## Gap between filled and empty levels, defect formation energy, maximum atomic spin moment and maximum shift of a host atom across point defects in crystals that contain sodium

Calculated gap between filled and empty levels, defect formation energy, maximum atomic spin moment and maximum shift of a host atom for 13 point defects in crystals that contain sodium follow. Method: r2SCAN, program: VASP.

\begin{tabular}{lrrrrrr}
\hline
crystal & crystal structure & defect & gap between filled and empty levels (eV) & defect formation energy (eV) & max. spin moment of an atom (μB) & max. shift of a host atom (Å) \\
\hline
BaNaZrNbO6 & F-43m & O interstitial, cell of 31 atoms & 1.25 & 2.719 & 1.223 & 0.7 \\
NaHS & P2\_1/m & H vacancy, cell of 35 atoms & 0.70 & 1.518 & 0.491 & 0.1 \\
NaNO2 & Imm2 & N vacancy, cell of 31 atoms & 1.07 & 1.446 & 0.439 & 0.9 \\
Na3BiO4 & P2/c & Na vacancy (site 3 of 3), cell of 31 atoms & 0.65 & 4.572 & 0.428 & 0.2 \\
NaLi3S2 & Fd-3m & O interstitial, cell of 25 atoms & 0.00 & 0.600 & 0.378 & 0.5 \\
Na6AsPS8 & P-4 & As-on-S antisite (next to 1 P), cell of 32 atoms & 0.52 & 2.461 & 0.353 & 0.2 \\
Na6BrClO2 & Fm-3m & Na vacancy, cell of 39 atoms & 0.02 & 2.984 & 0.343 & 0.2 \\
Na4HgP2 & R-3m & P interstitial, cell of 29 atoms & 0.61 & 1.190 & 0.196 & 2.4 \\
NaCdP & P6\_3mc & P interstitial, cell of 25 atoms & 0.00 & 1.110 & 0.173 & 0.4 \\
Na3BN2 & P2\_1/c & Na vacancy (4-fold site), cell of 23 atoms & 0.00 & 2.745 & 0.151 & 0.4 \\
Na2PtC2 & P-3m1 & Na vacancy, cell of 29 atoms & 0.00 & 2.319 & 0.114 & 0.3 \\
Na2MoO4 & spinel & Na vacancy, cell of 27 atoms & 0.00 & 5.617 & 0.113 & 0.1 \\
K2NaAlF6 & Fm-3m & F vacancy, cell of 39 atoms & 1.58 & 7.167 & 0.090 & 0.0 \\
\hline
\end{tabular}

The highest defect formation energy in the table belongs to the F vacancy in K2NaAlF6 (7.167 eV), the lowest to the O interstitial in NaLi3S2 (0.600 eV). The table shows maximum shift of a host atom falling as defect formation energy rises. Crystals with a higher defect formation energy mostly have a smaller maximum shift of a host atom. The Na vacancy in Na3BN2 and the H vacancy in NaHS go against this tendency. The Na vacancy in Na3BN2 has the higher defect formation energy (2.745 eV against 1.518 eV), yet its maximum shift of a host atom is larger: 0.4 Å against 0.1 Å. The O interstitial in BaNaZrNbO6 is also an exception: it has the higher defect formation energy (2.719 eV against 1.110 eV for the P interstitial in NaCdP), yet its maximum shift of a host atom is larger, at 0.7 Å against 0.4 Å.